The substitution energy and distance to the site's neighbours of aluminium-doped crystals from calculation

For each of 10 aluminium-doped crystals, the table gives the substitution energy and distance to the site's neighbours as calculated with PBEsol in VASP 6.6.1.

| crystal | crystal structure | defect | substitution energy (eV) | mean distance to neighbours (Å) |
|---|---|---|---|---|
| Mg2SiSnN4 | C2 | Al-doped, cell of 32 atoms | 2.26 | 1.89 |
| Si3SnO8 | Pmmm | Al-doped, cell of 36 atoms | 1.01 | 1.89 |
| Ga2InCuO4 | P-6m2 | Al-doped, cell of 32 atoms | -2.85 | 1.94 |
| MgCdSn2O6 | R3 | Al-doped, cell of 40 atoms | -2.57 | 2.03 |
| SiGe2C | P3m1 | Al-doped, cell of 36 atoms | 0.21 | 2.13 |
| ZnSe | zinc blende | Al-doped, cell of 32 atoms | 1.00 | 2.44 |
| CdSe | zinc blende | Al-doped, cell of 32 atoms | 0.23 | 2.44 |
| Si | R-3 | Al-doped, cell of 32 atoms | 0.62 | 2.47 |
| FeCo3Ni3Pt | P-4m2 | Al-doped, cell of 32 atoms | -1.54 | 2.57 |
| Nb5Si3 | I4/mcm | Al-doped, cell of 32 atoms | 1.06 | 2.80 |

A pair with almost equal substitution energy is Al-doped Si3SnO8 and Al-doped ZnSe, at 1.01 eV and 1.00 eV. Their distance to the site's neighbours differs clearly, at 1.89 Å and 2.44 Å. The distance to the site's neighbours does not follow the substitution energy in any clear way here. All defects here are neutral. Their energies refer to atoms exchanged with the pure elements.